This table gives the maximum zone-centre phonon frequency without LO shift and Young's modulus of 11 crystals of space group Cm. Every value was computed with PBE using CP2K.

| crystal | max. phonon at Γ, no LO shift (cm⁻¹) | Young's modulus (GPa) |
|---|---|---|
| Cs2Sn4Br5Cl5 | 227 | 12.0 |
| CuAgGeTe3 | 202 | 42.4 |
| Ge5Pb3 | 227 | 53.0 |
| AlGaIn2Sb4 | 292 | 55.8 |
| SiSnPb | 303 | 57.9 |
| CuAgGeS3 | 367 | 59.8 |
| SiGe3Pb2 | 342 | 64.1 |
| Ga3In2As2P3 | 349 | 93.7 |
| Al3SbAsP | 404 | 96.4 |
| Si4Ge5Sn | 388 | 118.6 |
| SiGe | 470 | 133.8 |

At 470 cm⁻¹, the maximum zone-centre phonon frequency without LO shift of SiGe is the highest listed. CuAgGeTe3 sits at the other end with 202 cm⁻¹. In general, a higher Young's modulus goes with a higher maximum zone-centre phonon frequency without LO shift in this table. CuAgGeTe3 and Cs2Sn4Br5Cl5 run against this tendency: CuAgGeTe3 has the higher Young's modulus of the two (42.4 GPa against 12.0 GPa), yet its maximum zone-centre phonon frequency without LO shift is lower (202 cm⁻¹ against 227 cm⁻¹).